Values: gap between filled and empty levels and defect formation energy of 10 oxygen vacancies in crystals that contain oxygen, obtained from LDA calculations run in GPAW.

```
crystal	crystal structure	defect	gap between filled and empty levels (eV)	defect formation energy (eV)
LaYO3	P2_1/m	O vacancy (next to 3 La and 1 Y), cell of 29 atoms	0.535	7.1
Mg2ZnO3	P2/m	O vacancy (site 3 of 4), cell of 23 atoms	1.453	6.2
CrClO	–	O vacancy, sheet, cell of 23 atoms	0.437	5.2
SnSiO4	P-42_1m	O vacancy (3-fold site), cell of 23 atoms	1.896	4.9
SiGeSn2O8	Cmm2	O vacancy (site 3 of 4), cell of 23 atoms	1.459	4.5
Mg2PtO4	Imma	O vacancy (next to 3 Mg and 1 Pt), cell of 27 atoms	0.839	4.4
TaSbO5	Pm	O vacancy (next to 2 Sb and 1 Ta), cell of 27 atoms	0.717	4.0
MgSn2O4	Imma	O vacancy (3-fold site), cell of 27 atoms	0.603	3.9
SiO2	P3_121	O vacancy, cell of 26 atoms	5.427	1.1
WO3	ReO3 type	O vacancy, cell of 31 atoms	0.000	0.5
```

The defect formation energy does not follow the gap between filled and empty levels in any clear way here.

Neutral defects only, and atoms are exchanged with the pure elements.